The electron affinity and band gap of sheets that contain chlorine from calculation

We calculated the electron affinity and band gap of 13 sheets that contain chlorine with HSE03 in VASP. The table collects the results. Prior to these calculations, the structures were relaxed with PBEsol.

```
crystal      electron affinity (eV)  band gap (eV)
ZrHfP2ICl                      4.30          1.592
TiCdBr5Cl                      5.25          2.435
TiCdBr3Cl3                     5.29          2.631
TiCdBrCl5                      5.35          2.870
SnCl2                          4.09          2.992
TiCdCl6                        5.42          3.163
MgNiBr3Cl                      4.14          3.201
CoCl2                          4.08          3.563
PbCl2                          4.02          3.803
MnCl2                          3.28          4.238
Mg2Zn2Br7Cl                    3.05          4.821
MgZnBrCl3                      2.81          5.364
MgZnCl4                        2.71          6.002
```

Crystals with a larger electron affinity tend to have a smaller band gap. One exception is TiCdCl6, whose electron affinity (5.42 eV) is larger than that of ZrHfP2ICl (4.30 eV) while its band gap (3.163 eV) is larger than that of ZrHfP2ICl (1.592 eV). Averaged over the 3 crystals that contain zinc, the band gap is 5.396 eV. The remaining crystals average 3.049 eV. The band gap ranges from 1.592 eV for ZrHfP2ICl to 6.002 eV for MgZnCl4.